Calculated formation energy, Fermi velocity and volume per atom for crystals of space group P4/mmm

The table below lists the formation energy, Fermi velocity and volume per atom of 8 crystals of space group P4/mmm, all calculated with LAK in VASP.

```
crystal  formation energy (eV/atom)  mean Fermi velocity (×10⁵ m/s)  volume per atom (Å³)
NbPtMo2                      -0.166                           4.955                16.644
HfNiSi2                      -0.275                           5.334                14.346
ZrNiSi2                      -0.318                           4.866                14.726
TiNiSi2                      -0.366                           4.515                12.846
NbPtRh2                      -0.627                           3.643                15.442
TiTaC2                       -0.885                           7.544                10.879
HfTiCN                       -1.461                           7.199                11.180
ZrHfN2                       -1.810                           9.997                12.061
```

The volume per atom and the formation energy broadly rise together: a larger volume per atom usually comes with a higher formation energy. NbPtRh2 and HfNiSi2 go against this tendency: with a volume per atom of 15.442 Å³, NbPtRh2 exceeds HfNiSi2 (14.346 Å³) in this respect, yet its formation energy, -0.627 eV/atom, is lower than that of HfNiSi2, -0.275 eV/atom. The mean volume per atom is 11.635 Å³ among the 3 crystals that contain titanium and 14.644 Å³ among those that do not. The volume per atom follows no steady trend along TiNiSi2 12.846 Å³, ZrNiSi2 14.726 Å³, HfNiSi2 14.346 Å³, even though only one element changes down its group. NbPtMo2 stands out with the largest volume per atom, 16.644 Å³, whereas the smallest value, 10.879 Å³, is found for TiTaC2.